**The density, mean nearest-neighbour distance and formation energy of crystals that contain silicon**

For this report I calculated the density, mean nearest-neighbour distance and formation energy of 16 crystals that contain silicon with PET-OMat-S+D3(BJ), using UPET, and the results are collected in the table. I did not calculate the mean atomic mass, since it can be worked out from the chemical formula alone.

```
crystal      structure  density (g/cm³)  mean atomic mass (u)  mean nearest-neighbour distance (Å)  formation energy (eV/atom)
SiC             P6_3mc             3.24                    20                                1.881                      −0.310
Si3Ge3N8            Pm             4.30                    30                                1.763                      −0.725
CaMgSi            Pnma             2.34                    31                                2.823                      −0.480
Zr3SiGe2N8          C2             5.33                    40                                1.860                      −0.936
Si3PbC4           P3m1             5.85                    42                                1.910                       0.334
HfSi2C3         Cmc2_1             6.39                    45                                1.925                      −0.224
Hf3Si3N8          R-3m             8.10                    52                                1.970                      −1.210
HfSiC2           P-4m2             7.39                    58                                1.988                      −0.026
SiPbC2            P3m1             7.65                    65                                2.004                       0.838
WMoSi4              P2             8.27                    65                                2.538                      −0.495
Si2Ge3Sn          Imm2             4.63                    65                                2.432                       0.046
Os2Si3           P-4c2            11.09                    93                                2.340                      −0.479
CdCu2SiTe4        Ama2             5.89                    97                                2.581                      −0.071
Ti3Pt3SiGe2      I-4m2             9.76                   100                                2.543                      −0.884
HfPdSi            Pnma            11.01                   104                                2.550                      −1.002
Cu2HgSiTe4        Ama2             6.54                   108                                2.582                      −0.012
```

At the top of the range for density is Os2Si3 with 11.09 g/cm³, and at the bottom is CaMgSi with 2.34 g/cm³. As far as I can see, the density tends to be higher where the mean atomic mass is higher, with some exceptions. I noticed at least one case that does not fit. With 97 u, the mean atomic mass of CdCu2SiTe4 is higher than the 52 u of Hf3Si3N8, but the density of CdCu2SiTe4 is lower, at 5.89 g/cm³ against 8.10 g/cm³. I found that CdCu2SiTe4 is the less dense crystal even though its atoms are heavier than those of Hf3Si3N8. This is because each atom in CdCu2SiTe4 takes up 27.44 Å³, while in Hf3Si3N8 it takes up 10.72 Å³. As density is mean atomic mass over volume per atom, the extra room is the reason.